**A table of density of states near the Fermi level, work function and surface energy for films that contain aluminium**

Below are 14 films that contain aluminium with their density of states near the Fermi level, work function and surface energy, calculated with PBEsol using GPAW.

```
crystal          crystal structure    film  DOS within 0.2 eV of the Fermi level (states/eV per atom)  work function (eV)  surface energy (J/m²)
AlRu3(010)                    Immm   4.3 Å                                                      1.106                4.80                    2.1
Ti2NbAl3(10-10)              P-3m1  15.6 Å                                                      0.790                4.09                    2.1
TaAlRu2(110)                P4/mmm   6.5 Å                                                      0.759                4.76                    2.7
TiAl2(100)                    Cmmm   5.9 Å                                                      0.707                4.25                    1.9
Ti2AlN(11-20)             P6_3/mmc   7.4 Å                                                      0.643                3.37                    2.5
Al2Ni(11-20)             CdI2 type   7.0 Å                                                      0.575                4.32                    1.6
Al3CoNiPt(010)                Amm2   6.2 Å                                                      0.533                4.92                    1.7
Al5Co(001)                    P2/m  19.4 Å                                                      0.494                4.14                    1.1
LiAl2Rh(110)               Heusler   8.5 Å                                                      0.437                3.82                    1.5
Al6Cu(100)                    C2/m  11.2 Å                                                      0.399                4.21                    1.1
Al3NiPtRh(100)                Amm2   8.5 Å                                                      0.378                4.86                    1.5
AlCuAg(010)                   Imm2   7.9 Å                                                      0.315                4.14                    1.5
LiAl(110)                    Fd-3m  11.2 Å                                                      0.239                4.08                    0.8
LiAlSi(001)                 P4/nmm   6.6 Å                                                      0.156                3.20                    0.4
```

By density of states near the Fermi level, AlRu3(010) comes out on top with 1.106 states/eV per atom and LiAlSi(001) at the bottom with 0.156 states/eV per atom. There is a clear tendency here. Where the density of states near the Fermi level is higher, the surface energy is usually higher too.

The tendency does not hold for Al5Co(001) and Al3NiPtRh(100). With 0.494 states/eV per atom, Al5Co(001) has a higher density of states near the Fermi level than Al3NiPtRh(100) (0.378 states/eV per atom), while its surface energy, 1.1 J/m², is lower than that of Al3NiPtRh(100) (1.5 J/m²). In the table, 3 crystals contain lithium. Their mean density of states near the Fermi level is 0.277 states/eV per atom, compared with 0.609 states/eV per atom for the rest.